We calculated the elastic constant C44 and transverse speed of sound for 12 crystals that contain oxygen and collected the results in the table below. The method was r2SCAN+rVV10, and the program was VASP 6.6.1.

| crystal | structure | C44 (GPa) | transverse speed of sound (km/s) |
|---|---|---|---|
| Cu2O | Pn-3m | 3 | 0.76 |
| InAuO2 | R-3m | 14 | 1.87 |
| ZrHfO4 | I-4m2 | 19 | 2.55 |
| CeO2 | fluorite | 59 | 3.36 |
| Ba2NiMoO6 | Fm-3m | 95 | 3.44 |
| BAsO4 | I-4 | 57 | 3.50 |
| ZrSiO4 | I-4m2 | 42 | 3.76 |
| WO3 | P4/nmm | 62 | 3.81 |
| SnO2 | Pa-3 | 124 | 3.99 |
| BaZrO3 | cubic perovskite | 94 | 4.10 |
| KTaO3 | cubic perovskite | 108 | 4.41 |
| RbNbO3 | cubic perovskite | 113 | 4.77 |

As a rule, a higher elastic constant C44 went along with a higher transverse speed of sound in this table. The rule was a tendency, and it had exceptions. The trend breaks for CeO2 and ZrSiO4. Although the elastic constant C44 of CeO2 is higher (59 GPa, compared with 42 GPa for ZrSiO4), the transverse speed of sound of CeO2 is lower (3.36 km/s, compared with 3.76 km/s). We found a further exception when we compared Ba2NiMoO6 with WO3. The elastic constant C44 of Ba2NiMoO6 was higher, at 95 GPa against 62 GPa, while its transverse speed of sound was lower, at 3.44 km/s against 3.81 km/s. The elastic constant C44 was highest for SnO2 at 124 GPa and lowest for Cu2O at 3 GPa.